We calculated the formation energy and volume per atom of 11 crystals of space group P6_3mc with PBE, using VASP, and collect the results here. Unlike the other columns, the mean atomic mass is taken from the formula rather than calculated.

```
crystal    mean atomic mass (u)  formation energy (eV/atom)  volume per atom (Å³)
AlGa2P3                   43.23                       -0.48                 20.87
Ti2MoSiC2                 40.63                       -0.69                 11.94
NdMnSn                   105.96                       -0.32                 24.37
AlGa2Sb3                  88.62                       -0.15                 30.08
CaIn2AsP                  75.12                       -0.60                 26.48
Er8Ga3Co                 133.85                       -0.42                 24.39
Y8In3Ni                   92.87                       -0.40                 27.57
AlGa2N3                   34.74                       -0.77                 11.39
Ti3FeCo8                  55.91                       -0.21                 12.13
Zn2SeS                    60.45                       -0.74                 21.86
AlGa2As3                  65.20                       -0.38                 23.69
```

The volume per atom is largest for AlGa2Sb3, with 30.08 Å³, and smallest for AlGa2N3, with 11.39 Å³. On the whole, a larger volume per atom goes with a higher mean atomic mass, but not in every case. One exception is AlGa2Sb3, with a volume per atom of 30.08 Å³ and a mean atomic mass of 88.62 u, compared with Er8Ga3Co, with a volume per atom of 24.39 Å³ and a mean atomic mass of 133.85 u. Its volume per atom is larger, but its mean atomic mass is lower. PBE tends to give slightly larger volumes than measurements do, and hence slightly lower densities.